## Table of outward shift of the neighbours, maximum shift of a host atom and defect formation energy for point defects in crystals that contain nitrogen

The table below lists outward shift of the neighbours, maximum shift of a host atom and defect formation energy for 8 point defects in crystals that contain nitrogen, calculated with PET-OMAD-S in UPET 0.3.1.

| crystal | crystal structure | defect | mean outward shift of neighbours (Å) | max. shift of a host atom (Å) | defect formation energy (eV) |
|---|---|---|---|---|---|
| Ga4As3N | P-43m | Ga vacancy, cell of 31 atoms | 0.34 | 0.344 | 2.32 |
| AlGaPN | P3m1 | P-on-N antisite, cell of 36 atoms | 0.28 | 0.330 | 0.13 |
| AlInSbN | R3m | In-on-Al antisite, cell of 28 atoms | 0.13 | 0.190 | 1.32 |
| ScN | I4/mmm | Sc vacancy, −3% biaxial strain in the (001) plane, cell of 31 atoms | 0.11 | 0.134 | 5.50 |
| HfTi2N3 | P-3m1 | Hf vacancy, cell of 23 atoms | 0.06 | 0.096 | 2.93 |
| ZrHfTi4N6 | C2/m | N vacancy (next to 1 Hf, 3 Ti and 2 Zr), cell of 23 atoms | 0.05 | 0.084 | 3.03 |
| Ta6CN2 | P312 | C-on-N antisite (site 1 of 2), cell of 27 atoms | 0.00 | 0.011 | 1.26 |
| ScAl2GaN4 | Cm | Ga-on-Sc antisite, cell of 32 atoms | -0.08 | 0.091 | 1.93 |

Maximum shift of a host atom generally follows outward shift of the neighbours: crystals whose outward shift of the neighbours is larger mostly have a larger maximum shift of a host atom. The N vacancy in ZrHfTi4N6 and the Ga-on-Sc antisite in ScAl2GaN4 run against this tendency. The N vacancy in ZrHfTi4N6 has the larger outward shift of the neighbours, 0.05 Å against -0.08 Å, yet its maximum shift of a host atom is smaller: 0.084 Å against 0.091 Å. The 3 entries that contain gallium have an average maximum shift of a host atom of 0.255 Å, compared with 0.103 Å for all other entries. At the top of the maximum shift of a host atom range is the Ga vacancy in Ga4As3N with 0.344 Å. At the bottom is the C-on-N antisite in Ta6CN2 with 0.011 Å. The defects carry no charge. Atoms removed or added are exchanged with the pure elements.